In this round I calculated outward shift of the neighbours, maximum shift of a host atom and defect formation energy for 14 point defects in crystals that contain nitrogen using the unnamed plane-wave code with r2SCAN, and I list the values here.

| crystal | crystal structure | defect | mean outward shift of neighbours (Å) | max. shift of a host atom (Å) | defect formation energy (eV) |
|---|---|---|---|---|---|
| Ba6NO3F2 | C2/m | O vacancy (site 1 of 2), cell of 35 atoms | 0.10 | 0.12 | 6.37 |
| Ge5SnN8 | Pm | N vacancy (site 4 of 8), cell of 27 atoms | -0.07 | 0.08 | 2.87 |
| TaWMo2N4 | P-6m2 | N vacancy (next to 3 Mo and 3 Ta), cell of 31 atoms | 0.01 | 0.06 | 3.30 |
| Al3InN4 | P3m1 | N vacancy (site 3 of 4), cell of 31 atoms | 0.00 | 0.08 | 5.98 |
| TaNbVN3 | P-6 | V-on-Ta antisite, cell of 36 atoms | -0.04 | 0.05 | 0.55 |
| VWN2 | Imm2 | N vacancy, cell of 31 atoms | -0.01 | 0.03 | 2.25 |
| PaN | rock salt | N vacancy, cell of 31 atoms | 0.01 | 0.01 | 1.24 |
| Sc8Al2GaInN12 | P-1 | Sc vacancy (site 1 of 4), cell of 23 atoms | 0.11 | 0.15 | 9.70 |
| Sc2GaInN4 | P3m1 | Ga-on-In antisite, cell of 32 atoms | -0.16 | 0.16 | -0.95 |
| NbMoN2 | P-6m2 | Mo-on-Nb antisite, cell of 48 atoms | -0.03 | 0.03 | 1.81 |
| ZrTiNbN3 | Imm2 | Ti-on-Zr antisite, cell of 30 atoms | -0.05 | 0.09 | -0.05 |
| Ta5NbN6 | Cm | Ta vacancy (site 4 of 4), cell of 23 atoms | 0.12 | 0.18 | 4.40 |
| Sc3Al2InN6 | P3m1 | Al vacancy (site 2 of 2), cell of 47 atoms | 0.13 | 0.16 | 7.52 |
| TiNbCN | R3m | Nb-on-Ti antisite, cell of 28 atoms | 0.03 | 0.04 | 1.14 |

- Among these results, the Ga-on-In antisite in Sc2GaInN4 has the lowest defect formation energy (-0.95 eV) and the Sc vacancy in Sc8Al2GaInN12 the highest defect formation energy (9.70 eV).
- Broadly, a crystal with a higher defect formation energy also has a larger outward shift of the neighbours in these results.
- I note an exception in the N vacancy in Ge5SnN8 compared with the Nb-on-Ti antisite in TiNbCN: its defect formation energy is higher (2.87 eV versus 1.14 eV), while its outward shift of the neighbours is smaller (-0.07 Å versus 0.03 Å).
- Among the crystals that contain aluminium, 3 in all, the defect formation energy averages 7.73 eV, against 2.08 eV for the others.

I treat the defects as neutral, with energies for atoms exchanged with the pure elements.